Crystals of three elements and their Poisson's ratio, volume per atom, elastic constant C33 and transverse speed of sound

The Poisson's ratio, volume per atom, elastic constant C33 and transverse speed of sound given here for 9 crystals of three elements are calculated values, obtained with PET-MAD-S 1.6 in UPET 0.3.1.

| crystal | structure | Poisson's ratio | volume per atom (Å³) | C33 (GPa) | transverse speed of sound (km/s) |
|---|---|---|---|---|---|
| GeSn6Pb9 | R3m | 0.328 | 38.0 | 61.42 | 1.399 |
| TaNbTe8 | P422 | 0.227 | 30.4 | 79.29 | 1.644 |
| ScAuC | P6_3mc | 0.331 | 15.1 | 155.76 | 2.091 |
| Zr2SN2 | P6_3/mmc | 0.341 | 14.6 | 260.32 | 3.211 |
| Nb3Al3C5 | P6_3/mmc | 0.233 | 11.3 | 313.37 | 4.914 |
| TaRuGe | P-6m2 | 0.382 | 15.3 | 330.42 | 1.973 |
| ScRuB | P-62m | 0.273 | 13.0 | 376.95 | 3.793 |
| PtRhIr2 | P4mm | 0.264 | 14.4 | 415.41 | 2.714 |
| ThRu3B2 | P6/mmm | 0.281 | 13.5 | 468.82 | 3.173 |

- The highest elastic constant C33 in the table is found for ThRu3B2 (468.82 GPa), the lowest for GeSn6Pb9 (61.42 GPa).
- Crystals with a larger volume per atom tend to have a lower elastic constant C33.
- One departure is seen for PtRhIr2, whose volume per atom of 14.4 Å³ is larger than the 11.3 Å³ of Nb3Al3C5, while its elastic constant C33 of 415.41 GPa is higher than the 313.37 GPa of Nb3Al3C5.
- Nearly equal volume per atom (15.1 Å³ for ScAuC, 15.3 Å³ for TaRuGe) does not imply similar elastic constant C33 here, as the values of 155.76 GPa and 330.42 GPa show.